Density of states near the Fermi level and formation energy for a set of crystals of space group Cm

r2SCAN calculations performed in GPAW 26.7.0 provide the density of states near the Fermi level and formation energy of the 16 crystals of space group Cm collected here. No calculation is needed for the mean atomic mass, which follows from the composition given by the formula.

| crystal | mean atomic mass (u) | DOS within 0.2 eV of the Fermi level (states/eV per atom) | formation energy (eV/atom) |
|---|---|---|---|
| Zn3CuO4 | 40.5 | 0.510 | −1.2998 |
| NbMo2Si5Ge | 55.3 | 0.297 | −0.3796 |
| Ti5Se3S | 56.5 | 0.712 | −1.2418 |
| HfTiCN | 63.1 | 0.299 | −1.5020 |
| Si3Ge3Sn2 | 67.4 | 0.024 | 0.1103 |
| VW3N5 | 74.7 | 0.448 | −0.5293 |
| NbW2Si5Ge | 74.8 | 0.249 | −0.2921 |
| Ta2Nb2CN3 | 75.2 | 0.300 | −1.0172 |
| NbPdW2Si5 | 78.6 | 0.415 | −0.2160 |
| Nb3WC2 | 81.1 | 0.395 | −0.5100 |
| Ge5Sn3 | 89.9 | 0.111 | 0.1149 |
| TaWMoP3 | 92.3 | 0.488 | −0.7037 |
| WMoBiP3 | 96.9 | 0.167 | −0.1084 |
| SiGe3Pb2 | 110.1 | 0.079 | 0.1818 |
| Au3SiSn3 | 139.3 | 0.333 | −0.0221 |
| GeSn2Pb3 | 155.3 | 0.161 | 0.1291 |

A higher formation energy is, for most entries, accompanied by a lower density of states near the Fermi level. This does not apply to every pair. VW3N5 has a higher formation energy than HfTiCN (−0.5293 eV/atom and −1.5020 eV/atom) and nevertheless a higher density of states near the Fermi level (0.448 states/eV per atom and 0.299 states/eV per atom). A further deviation concerns NbPdW2Si5. Its formation energy is higher than that of Ta2Nb2CN3 (−0.2160 eV/atom against −1.0172 eV/atom), but its density of states near the Fermi level is nevertheless higher, at 0.415 states/eV per atom compared with 0.300 states/eV per atom for Ta2Nb2CN3. Separating the 6 crystals that contain germanium from the others gives mean densities of states near the Fermi level of 0.153 states/eV per atom and 0.407 states/eV per atom, respectively. Ti5Se3S and Si3Ge3Sn2 mark the two ends of the density of states near the Fermi level range, at 0.712 states/eV per atom and 0.024 states/eV per atom respectively.